# Maximum atomic spin moment, change in volume per atom and distance to the site's neighbours of point defects in crystals that contain nickel

The table lists the maximum atomic spin moment, change in volume per atom and distance to the site's neighbours of 9 point defects in crystals that contain nickel, calculated with PBE in the unnamed code.

| crystal | crystal structure | defect | max. spin moment of an atom (μB) | change in volume (%) | mean distance to neighbours (Å) |
|---|---|---|---|---|---|
| Co2NiRh | Pmm2 | 12.5% Ru | 1.89 | 1.84 | 2.592 |
| Fe2Co3Ni3 | Pmmm | 16.7% Mn | 2.92 | 1.32 | 2.542 |
| Fe2CoNi3Pt2 | C2/m | 25% Zn | 2.96 | 0.74 | 2.628 |
| Fe2CoNi2 | Cm | 7.14% Mn | 2.97 | 0.30 | 2.551 |
| YNi5 | P6/mmm | Ca-doped, cell of 36 atoms | 0.40 | 0.19 | 3.051 |
| Sr2NiTeO6 | I4/m | Ca-doped, cell of 50 atoms | 1.55 | −0.53 | 2.663 |
| Fe2Ni2PdPt3 | Cmmm | 25% Co | 3.20 | −0.55 | 2.680 |
| NiAgAuPd | Cm | 11.1% Cu | 0.47 | −0.65 | 2.761 |
| FeNi5O6 | C2/m | Li-doped, cell of 24 atoms | 3.63 | −1.26 | 2.166 |

There is a tendency for the maximum atomic spin moment to be smaller in crystals whose distance to the site's neighbours is larger. The trend is broken by Fe2Ni2PdPt3 with 25% Co and Co2NiRh with 12.5% Ru. With 2.680 Å, Fe2Ni2PdPt3 with 25% Co has a larger distance to the site's neighbours than Co2NiRh with 12.5% Ru with 2.592 Å, but the maximum atomic spin moment of Fe2Ni2PdPt3 with 25% Co (3.20 μB) is larger than that of Co2NiRh with 12.5% Ru (1.89 μB). The largest maximum atomic spin moment in the table is that of Li-doped FeNi5O6, 3.63 μB, and the smallest is that of Ca-doped YNi5, 0.40 μB. Ca-doped Sr2NiTeO6 and Fe2Ni2PdPt3 with 25% Co have nearly the same distance to the site's neighbours (2.663 Å and 2.680 Å) but clearly different maximum atomic spin moments (1.55 μB and 3.20 μB). The 5 crystals that contain iron have a mean maximum atomic spin moment of 3.14 μB. For the others, the mean is 1.08 μB.